Band gaps for a set of crystals that contain barium

Calculated with WC in FLEUR, the band gaps of 13 crystals that contain barium are collected in the table below. Relaxation of the crystal structures had been carried out with PBE beforehand. The column for mean atomic mass follows from each formula and is not an output of the calculations.

```
crystal      structure  mean atomic mass (u)  band gap (eV)
BaPbSO2         P4/mmm                  81.7            0.0
Ba2Sr2TeSe3     P4/mmm                 101.8            1.9
Ba3SrBiSb         Imm2                 138.4            0.0
BaSn3Pb2O9      P4/mmm                  70.1            0.8
Ba2Ge             Pnma                 115.8            0.0
Ba2TaAlO6        Fm-3m                  57.9            3.6
BaSrHfTiO6       F-43m                  54.7            2.4
Ba2ZrSnO6        Fm-3m                  58.1            3.6
BaSb2O6          P-31m                  53.0            2.8
Ba2SnPbO6         C2/m                  69.7            0.3
Ba2LaIrO6        Fm-3m                  70.2            0.0
Ba3BiP           P-6m2                 130.4            0.2
BaTiO3            P4mm                  46.6            1.8
```

Averaged over the 3 crystals that contain lead, the band gap is 0.4 eV, against 1.6 eV for the rest. As a general tendency, a higher mean atomic mass goes with a smaller band gap in this table. One exception: Ba2ZrSnO6 has the higher mean atomic mass (58.1 u against 46.6 u for BaTiO3), yet its band gap (3.6 eV) is larger than that of BaTiO3 (1.8 eV). Likewise, Ba2Sr2TeSe3 shows a higher mean atomic mass than Ba2SnPbO6 (101.8 u vs. 69.7 u), while its band gap is larger (1.9 eV vs. 0.3 eV).

Measured band gaps are usually larger than those from WC.